What follows is a table of 19 crystals that contain selenium. For each, the density, formation energy, volume per atom and elastic constant C11 come from calculations with rVV10, carried out in the unnamed plane-wave code.

| crystal | density (g/cm³) | formation energy (eV/atom) | volume per atom (Å³) | C11 (GPa) |
|---|---|---|---|---|
| TaW3Se2S6 (P3m1) | 7.64 | -0.8315 | 19.62 | 200.0 |
| NbW3Se8 (P-6m2) | 8.13 | -0.5353 | 21.73 | 162.6 |
| W4Te3Se3S2 (P3m1) | 8.75 | -0.3366 | 22.43 | 155.2 |
| WTeSe (P6_3mc) | 9.07 | -0.1903 | 23.84 | 147.1 |
| MoTeSe (P-3m1) | 7.01 | -0.3595 | 23.90 | 134.6 |
| W2Te3Se (P3m1) | 9.10 | -0.0731 | 25.22 | 133.9 |
| NbTeSe (P-3m1) | 6.53 | -0.5498 | 25.38 | 102.1 |
| ScSiSe3 (P-31m) | 4.13 | -1.0188 | 24.90 | 97.9 |
| ZrTeSe (P6_3mc) | 5.68 | -0.9522 | 29.03 | 88.6 |
| ZrTeSe (P-3m1) | 5.75 | -1.0717 | 28.67 | 85.0 |
| Zr4Te7Se (P3m1) | 5.95 | -0.7827 | 31.09 | 79.3 |
| Sb2TeSe2 (R-3m) | 5.84 | -0.1817 | 30.07 | 78.6 |
| MgGa2Se4 (R-3m) | 4.53 | -0.7527 | 25.14 | 78.2 |
| Ga4TeSe3 (P3m1) | 4.90 | -0.4807 | 27.23 | 76.9 |
| Sb2Te2Se (R-3m) | 5.95 | -0.1834 | 32.24 | 76.5 |
| CdAsSe3 (R-3) | 5.30 | -0.1839 | 26.58 | 72.4 |
| Bi2Te2Se (R-3m) | 7.35 | -0.2958 | 34.00 | 72.2 |
| GaTlSeS (P-6m2) | 5.89 | -0.3533 | 27.16 | 65.8 |
| Ag2WSe4 (I-42m) | 6.19 | -0.1541 | 27.41 | 63.2 |

- The highest elastic constant C11 belongs to TaW3Se2S6 (200.0 GPa), while Ag2WSe4 has the lowest (63.2 GPa).
- There is a general tendency in the table for a higher elastic constant C11 to go along with a smaller volume per atom.
- The tendency does not hold everywhere. Compared with GaTlSeS, Zr4Te7Se has a higher elastic constant C11 (79.3 GPa against 65.8 GPa) but a larger volume per atom (31.09 Å³ against 27.16 Å³).
- ZrTeSe (P6_3mc) and CdAsSe3 also go against the trend. Although ZrTeSe (P6_3mc) has the higher elastic constant C11 of the two (88.6 GPa versus 72.4 GPa), the volume per atom of ZrTeSe (P6_3mc) is larger: 29.03 Å³, compared with 26.58 Å³ for CdAsSe3.
- The 6 crystals that contain tungsten have a mean elastic constant C11 of 143.7 GPa, while the rest average 85.2 GPa.
- Although CdAsSe3 and Bi2Te2Se share almost the same elastic constant C11, 72.4 GPa and 72.2 GPa, the volume per atom of CdAsSe3 is 26.58 Å³ and that of Bi2Te2Se is 34.00 Å³.